Calculations with PBEsol, run in VASP, provide the lattice parameters a of the 7 crystals of space group Fm-3m that contain oxygen listed below. The column for mean atomic mass follows from the formula of each crystal and does not depend on the calculations.

| crystal | a (Å) | mean atomic mass (u) |
|---|---|---|
| TaAlSn2O6 | 7.7886 | 54.13 |
| TiTaGe2O6 | 7.8307 | 47.01 |
| Sr2ZrGeO6 | 7.9143 | 43.51 |
| Sr2GaBiO6 | 8.0630 | 54.99 |
| ReWO6 | 7.5739 | 58.26 |
| Ca2TiSnO6 | 7.8705 | 34.27 |
| TaSn2BiO6 | 8.4800 | 72.33 |

Among the crystals in the table, TaSn2BiO6 has the largest lattice parameter a, at 8.4800 Å, while ReWO6 has the smallest, at 7.5739 Å. Knowing the mean atomic mass of a crystal in the table gives little indication of its lattice parameter a.